Maximum atomic spin moments of crystals that contain magnesium

The following table gives maximum atomic spin moments for 9 crystals that contain magnesium, as calculated by SIESTA 5.4.2 at the LDA level. Input structures: relaxed with PBE. The column for mean atomic mass is computed from the formula alone.

```
crystal	structure	max. spin moment of an atom (μB)	mean atomic mass (u)
Mg3MnTe4	P-4m2	4.280	80
MgOsO3	R-3	0.051	53
MgCd2CuO4	Amm2	0.000	47
MgCd2CuO4	P3m1	0.000	47
MgCoGe2N4	Cm	1.791	36
MgMnGe2N4	Cm	4.359	35
MgCuO2	Amm2	0.278	30
MgNiO2	R-3m	1.506	29
MgFeO3	R-3	1.731	26
```

There is no evident relation between maximum atomic spin moment and mean atomic mass among these crystals.